The following 9 crystals that contain indium are listed with their shear moduli, as calculated in the unnamed code with PBE. The mean atomic mass is not a calculated result. It follows from the formula.

| crystal | structure | shear modulus (GPa) | mean atomic mass (u) |
|---|---|---|---|
| Ga3InN4 | P3m1 | 83.72 | 48 |
| ScInSi2O7 | C2 | 65.19 | 30 |
| GaIn2N3 | Cm | 65.01 | 57 |
| Sc3Ga2InN6 | R3 | 56.14 | 39 |
| AlGaInAs3 | P3m1 | 33.46 | 73 |
| AlGa2In3As3P3 | P31c | 31.45 | 69 |
| In6Sb2AsP3 | P31m | 23.82 | 92 |
| La2MgIn9 | P-3m1 | 23.66 | 111 |
| In6SbAs5 | Pm | 23.59 | 99 |

The highest shear modulus belongs to Ga3InN4, at 83.72 GPa. The lowest belongs to In6SbAs5, at 23.59 GPa. In most cases, the higher the shear modulus, the lower the mean atomic mass. Ga3InN4 and ScInSi2O7 depart from this. The shear modulus of Ga3InN4 is higher (83.72 GPa against 65.19 GPa), but its mean atomic mass is higher (48 u against 30 u). Crystals that contain nitrogen (3 of them) average 68.29 GPa in shear modulus. The remaining crystals average 33.53 GPa.